**Computed surface energy and mean nearest-neighbour distance of films that contain vanadium**

Below are surface energy and mean nearest-neighbour distance of 13 films that contain vanadium. They come from PET-OMat-S calculations run in UPET 0.3.1.

```
crystal         crystal structure    film  surface energy (J/m²)  mean nearest-neighbour distance (Å)
VCoB2(100)                  I-4m2   4.4 Å                   3.52                               1.9431
HfVB2(110)                 Pmn2_1   8.2 Å                   2.97                               2.0262
V2N(110)                 I4_1/amd   4.2 Å                   2.68                               1.8868
VCoSi(110)           half-Heusler   5.7 Å                   2.50                               2.2822
VWSi4(010)                   Cmmm  15.6 Å                   2.20                               2.5389
ScVC2(10-10)                 R-3m   3.5 Å                   2.03                               1.9208
VPtSi(110)           half-Heusler  10.2 Å                   1.69                               2.4678
YVAl6(100)                   I4mm   4.0 Å                   1.27                               2.7006
Ta2NbV2C5(010)               Immm   6.6 Å                   1.18                               2.1222
Ta4VC5(010)                  Immm   8.8 Å                   1.13                               2.1310
VC(001)                 rock salt   6.2 Å                   1.08                               2.0261
HfVO4(010)                     Pc   4.9 Å                   0.73                               1.9038
CaV2O6(010)                  C2/m   3.7 Å                   0.38                               1.7787
```

- The mean nearest-neighbour distance and the surface energy show no clear relation in this table.
- A similar mean nearest-neighbour distance does not mean a similar surface energy. HfVB2(110) and VC(001) have 2.0262 Å and 2.0261 Å, but 2.97 J/m² and 1.08 J/m².
- The largest mean nearest-neighbour distance belongs to YVAl6(100). The smallest belongs to CaV2O6(010).